For 8 crystals of space group Pn-3m, the band gap and lattice parameter a given below were calculated with PBE+D3 in CP2K. The column of mean atomic mass is fixed by the composition and does not depend on the calculations.

```
crystal	band gap (eV)	a (Å)	mean atomic mass (u)
Hg3As2	0.00	6.508	150
Hg3P2	0.00	6.293	133
Ag2Se	1.36	5.657	98
Cd3As2	0.00	6.396	97
Ag2S	1.52	5.403	83
Zn3As2	0.00	5.882	69
Mg3As2	0.35	6.190	45
Mg3P2	1.07	6.011	27
```

Averaged over the 4 crystals that contain arsenic, the band gap is 0.09 eV, against 0.99 eV for the rest. The lattice parameter a broadly decreases as the band gap increases across the table. The trend does not hold for Mg3As2 relative to Zn3As2. The band gap is larger for Mg3As2 (0.35 eV) than for Zn3As2 (0.00 eV), while the lattice parameter a is larger for Mg3As2 (6.190 Å) than for Zn3As2 (5.882 Å).